Here are 9 films that contain aluminium. For each one we give the surface energy and minimum direct gap, calculated with LDA in CP2K.

```json
[
  {"crystal": "LaAlO3(100)", "crystal structure": "I4/mcm", "film": "10.8 Å", "surface energy (J/m²)": 1.69, "minimum direct gap (eV)": 3.499},
  {"crystal": "AlAgSe2(110)", "crystal structure": "I-42d", "film": "10.4 Å", "surface energy (J/m²)": 0.48, "minimum direct gap (eV)": 1.734},
  {"crystal": "AlGa2N3(010)", "crystal structure": "Immm", "film": "8.3 Å", "surface energy (J/m²)": 1.30, "minimum direct gap (eV)": 1.638},
  {"crystal": "Al2InSbAs2(100)", "crystal structure": "Imm2", "film": "4.2 Å", "surface energy (J/m²)": 0.62, "minimum direct gap (eV)": 1.541},
  {"crystal": "AlGa2As3(010)", "crystal structure": "Imm2", "film": "18.1 Å", "surface energy (J/m²)": 0.79, "minimum direct gap (eV)": 1.218},
  {"crystal": "Al2In2BAs5(010)", "crystal structure": "Cm", "film": "7.9 Å", "surface energy (J/m²)": 0.70, "minimum direct gap (eV)": 0.878},
  {"crystal": "AlBSb2(11-20)", "crystal structure": "R3m", "film": "8.1 Å", "surface energy (J/m²)": 0.64, "minimum direct gap (eV)": 0.695},
  {"crystal": "GaAlP2(100)", "crystal structure": "P-4m2", "film": "5.8 Å", "surface energy (J/m²)": 1.12, "minimum direct gap (eV)": 0.551},
  {"crystal": "Sc2AlN3(100)", "crystal structure": "C2/m", "film": "13.8 Å", "surface energy (J/m²)": 3.32, "minimum direct gap (eV)": 0.520}
]
```

Sc2AlN3(100) has the highest surface energy in the table, at 3.32 J/m². AlAgSe2(110) has the lowest surface energy, at 0.48 J/m². In this table, the minimum direct gap and the surface energy show no clear relation.